Below are density and mean nearest-neighbour distance of 13 crystals that contain indium, calculated with AM05 using SIESTA.

\begin{tabular}{lrrr}
\hline
crystal & structure & density (g/cm³) & mean nearest-neighbour distance (Å) \\
\hline
InAlN2 & C2/m & 6.61 & 2.138 \\
AlInO3 & R3c & 6.14 & 1.943 \\
GaInP2 & P-4m2 & 4.43 & 2.433 \\
InB3P4 & P-43m & 3.79 & 2.100 \\
In4Ni3Ag & Im-3m & 9.51 & 2.762 \\
Ga3InP4 & P-43m & 4.27 & 2.403 \\
ScInO3 & R-3 & 5.18 & 2.074 \\
GaIn3Te2Se2 & C2 & 5.92 & 2.759 \\
Ga4InAs2P3 & R3m & 4.66 & 2.409 \\
Sc2GaInO6 & P-3m1 & 5.00 & 2.066 \\
LiInTeSe & I2\_12\_12\_1 & 4.56 & 2.644 \\
In2PN & P3m1 & 5.52 & 2.286 \\
InN & WC type & 8.05 & 2.374 \\
\hline
\end{tabular}

Mean nearest-neighbour distance does not follow density in any clear way here. The mean density is 4.53 g/cm³ among the 5 crystals that contain phosphorus and 6.37 g/cm³ among the others. Density ranges from 3.79 g/cm³ for InB3P4 up to 9.51 g/cm³ for In4Ni3Ag.